The table lists the density of states near the Fermi level and Fermi velocity of 13 crystals that contain hafnium, calculated with PBE in GPAW 26.7.0. All crystal structures were relaxed beforehand with PBEsol. The mean atomic mass in the table is determined by the composition alone and is not an output of the calculations.

| crystal | mean atomic mass (u) | DOS within 0.2 eV of the Fermi level (states/eV per atom) | mean Fermi velocity (×10⁵ m/s) |
|---|---|---|---|
| ZrHfSiC (P4/mmm) | 77 | 0.2 | 4.3 |
| HfCrN2 (P3m1) | 65 | 0.5 | 3.7 |
| Hf2MnCo (P4/mmm) | 118 | 0.6 | 2.8 |
| HfMoN2 (P-6m2) | 76 | 0.4 | 4.7 |
| HfTaN2 (P-3m1) | 97 | 0.4 | 4.9 |
| HfWC (P3m1) | 125 | 0.3 | 2.2 |
| ScHfCu2 (P4/mmm) | 88 | 1.1 | 2.6 |
| HfWN2 (P3m1) | 98 | 0.3 | 2.3 |
| Hf3Zn (Pmm2) | 150 | 0.9 | 2.2 |
| HfCu (CsCl type) | 121 | 1.4 | 2.6 |
| HfNbCN (P3m1) | 74 | 0.2 | 4.9 |
| HfRuSi (half-Heusler) | 103 | 1.3 | 3.1 |
| HfH2 (I4/mmm) | 60 | 0.2 | 5.0 |

For most pairs of crystals in the table, the one with the higher mean atomic mass has the lower Fermi velocity. One deviation concerns HfTaN2 and HfCrN2: with 97 u against 65 u, HfTaN2 has the higher mean atomic mass, yet its Fermi velocity, 4.9 ×10⁵ m/s, is higher than the 3.7 ×10⁵ m/s of HfCrN2. A further exception is HfRuSi: its mean atomic mass of 103 u is higher than that of ScHfCu2 (88 u), yet its Fermi velocity of 3.1 ×10⁵ m/s is higher than that of ScHfCu2 (2.6 ×10⁵ m/s). A mean Fermi velocity of 4.1 ×10⁵ m/s is found for the 5 crystals that contain nitrogen, and one of 3.1 ×10⁵ m/s for the rest. The mean atomic mass is almost equal for HfTaN2 and HfWN2, at 97 u and 98 u. The Fermi velocity, in contrast, is 4.9 ×10⁵ m/s for HfTaN2 and 2.3 ×10⁵ m/s for HfWN2.